Here you find calculated mean nearest-neighbour distance and density for 7 crystals of space group C2/m that contain oxygen. The method is SevenNet-0, and the program is SevenNet 0.13.0. The mean atomic mass is taken from the formula. It is not a result of the calculations.

```
crystal	mean nearest-neighbour distance (Å)	mean atomic mass (u)	density (g/cm³)
NbAlO4	1.8849	31	4.17
KNbO3	2.1290	36	3.66
AlInCu2Sn2O8	2.0051	45	6.10
La4AlCuO8	2.0950	55	6.63
La4GaCuO8	2.1293	58	6.79
La4InCuO8	2.1939	62	6.68
Ba2TaBiO6	2.1945	76	7.78
```

NbAlO4 has the smallest mean nearest-neighbour distance of all entries. Ba2TaBiO6 has the largest mean nearest-neighbour distance. Crystals with a larger mean nearest-neighbour distance tend to have a higher mean atomic mass as well. Take KNbO3 and AlInCu2Sn2O8. The mean nearest-neighbour distance of KNbO3 is larger (2.1290 Å vs. 2.0051 Å), but its mean atomic mass is lower (36 u vs. 45 u). This goes against the trend.